Sheets that contain tin and their layer spacing and minimum direct gap

Listed here are 12 sheets that contain tin together with their layer spacing and minimum direct gap, each value having been calculated at the PBE+D3(BJ) level in the unnamed code.

\begin{tabular}{lrrr}
\hline
crystal & form & layer spacing (Å) & minimum direct gap (eV) \\
\hline
GeSnSe3S & 2 layers & 5.87 & 0.4 \\
GeSn2Se6 & 3 layers & 6.03 & 0.5 \\
TiSn3SeS7 & 2 layers & 5.81 & 0.5 \\
Sn3Se5S & 4 layers & 6.00 & 0.7 \\
SnSe2 & 5 layers & 6.01 & 0.8 \\
HfSn2SeS5 & 2 layers & 5.92 & 0.9 \\
ZrSnS4 & 3 layers & 5.78 & 0.9 \\
SnSeS & 5 layers & 5.94 & 0.9 \\
ZnSnSe2 & parallel, Se over Zn & 7.86 & 0.9 \\
PtSnS4 & 3 layers & 5.33 & 1.3 \\
SnS2 & parallel, S over a deeper S & 5.83 & 1.7 \\
BaSnF4 & 2 layers & 10.83 & 3.4 \\
\hline
\end{tabular}

Of all the entries, BaSnF4 shows the largest minimum direct gap (3.4 eV) and GeSnSe3S the smallest (0.4 eV). The layer spacing and the minimum direct gap show no evident connection across these crystals.